This table covers 8 point defects in crystals that contain oxygen. The columns give maximum gap near the Fermi level and maximum atomic spin moment, calculated with LDA using GPAW 26.7.0. The geometries used here were relaxed with HSE06 first.

| crystal | crystal structure | defect | max. gap near the Fermi level (eV) | max. spin moment of an atom (μB) |
|---|---|---|---|---|
| SnO2 | Pbcn | Cd-doped, cell of 24 atoms | 1.080 | 0.23 |
| Li3PO4 | Pmn2_1 | Br-doped, cell of 32 atoms | 2.952 | 0.25 |
| LiH3C3N3ClO3 | R3m | H vacancy, cell of 27 atoms | 3.020 | 0.25 |
| KPH2O4 | Fdd2 | Si-doped, cell of 32 atoms | 4.762 | 0.27 |
| SiO2 | P3_221 | Na-doped, cell of 27 atoms | 2.662 | 0.28 |
| LaTaO4 | Cmc2_1 | Sn-doped, cell of 24 atoms | 3.138 | 0.35 |
| YTaO4 | C2/c | Mo-doped, cell of 24 atoms | 2.720 | 0.72 |
| BiFeO3 | R3c | In-doped, cell of 40 atoms | 0.668 | 3.63 |

The maximum gap near the Fermi level and the maximum atomic spin moment show no clear relation in this table. The largest maximum atomic spin moment belongs to In-doped BiFeO3. The smallest belongs to Cd-doped SnO2.